Manganese-doped crystals that contain gallium and their computed substitution energy, distance to the site's neighbours and change in volume per atom

Here we gather the calculated substitution energy, distance to the site's neighbours and change in volume per atom of 10 manganese-doped crystals that contain gallium. Every value was obtained with MACE-MPA-0 using MACE.

| crystal | crystal structure | defect | substitution energy (eV) | mean distance to neighbours (Å) | change in volume (%) |
|---|---|---|---|---|---|
| Ga3AlN4 | Pm | Mn-doped, cell of 32 atoms | 3.28 | 2.0202 | 1.4 |
| GaAlN2 | P3m1 | Mn-doped, cell of 48 atoms | 3.22 | 2.0147 | 0.7 |
| GaN | wurtzite | Mn-doped, cell of 36 atoms | 1.36 | 2.0269 | 0.9 |
| YGa5Co | P4/mmm | Mn-doped, cell of 28 atoms | 0.78 | 2.5104 | 1.0 |
| GaNi | CsCl type | Mn-doped, cell of 32 atoms | 0.64 | 2.5731 | 0.9 |
| Ga5Ni | I4/mcm | Mn-doped, cell of 24 atoms | 0.39 | 2.5736 | -0.2 |
| Ti3Ga | P6_3/mmc | Mn-doped, cell of 24 atoms | 0.19 | 2.8232 | -1.8 |
| GaFe3 | P6_3/mmc | Mn-doped, cell of 24 atoms | 0.02 | 2.5937 | 0.1 |
| Cr3Ga | Pm-3n | Mn-doped, cell of 32 atoms | 0.01 | 2.6849 | 0.1 |
| GaAgSe2 | I-42d | Mn-doped, cell of 32 atoms | -0.22 | 2.5865 | -0.6 |

The table suggests that the change in volume per atom follows the substitution energy in the same direction, so that a higher substitution energy generally goes along with a larger change in volume per atom. Compare Mn-doped GaAlN2 with Mn-doped YGa5Co: Mn-doped GaAlN2 has the higher substitution energy, 3.22 eV against 0.78 eV, while its change in volume per atom of 0.7 % is smaller than the 1.0 % of Mn-doped YGa5Co. Mn-doped Ti3Ga and Mn-doped Cr3Ga also do not follow the pattern, since Mn-doped Ti3Ga has the higher substitution energy of the two, 0.19 eV to 0.01 eV, while its change in volume per atom of -1.8 % is smaller than the 0.1 % of Mn-doped Cr3Ga. The 3 crystals that contain nitrogen have a mean change in volume per atom of 1.0 %, compared with -0.1 % for the remaining ones.

Throughout, the defects carry no charge, and their energies assume that atoms are exchanged with the pure elements.